## Crystals of space group P2/m that contain ruthenium and their calculated net spin moment per atom and mean nearest-neighbour distance

Calculations with PBEsol in VASP 6.6.1 give the net spin moment per atom and mean nearest-neighbour distance listed below for 12 crystals of space group P2/m that contain ruthenium.

```
crystal       net moment per atom (μB)  mean nearest-neighbour distance (Å)
CoRu                              0.22                               2.5175
Lu2Fe3Ru3Si4                      0.34                               2.4418
Cr3RuAs4                          0.93                               2.4902
Co2Ag3Ru                          0.65                               2.5942
Co2RhRu                           1.07                               2.4597
CoNi4Ru3                          0.34                               2.5129
Co4PdPt2Ru                        1.02                               2.5816
Co4NiCu2Ru                        0.91                               2.4769
Fe2NiRu                           1.14                               2.5225
Y2Fe3Ru3Si4                       0.34                               2.4558
Nd2Fe3Ru3Si4                      0.78                               2.4596
La2Fe3Ru3Si4                      0.32                               2.4799
```

The largest mean nearest-neighbour distance in the table belongs to Co2Ag3Ru, at 2.5942 Å, and the smallest to Lu2Fe3Ru3Si4, at 2.4418 Å. The mean nearest-neighbour distance and the net spin moment per atom show no clear relation in this table.

Calculations of this kind do not show whether all of these crystals can be made, and some of them exist only on paper.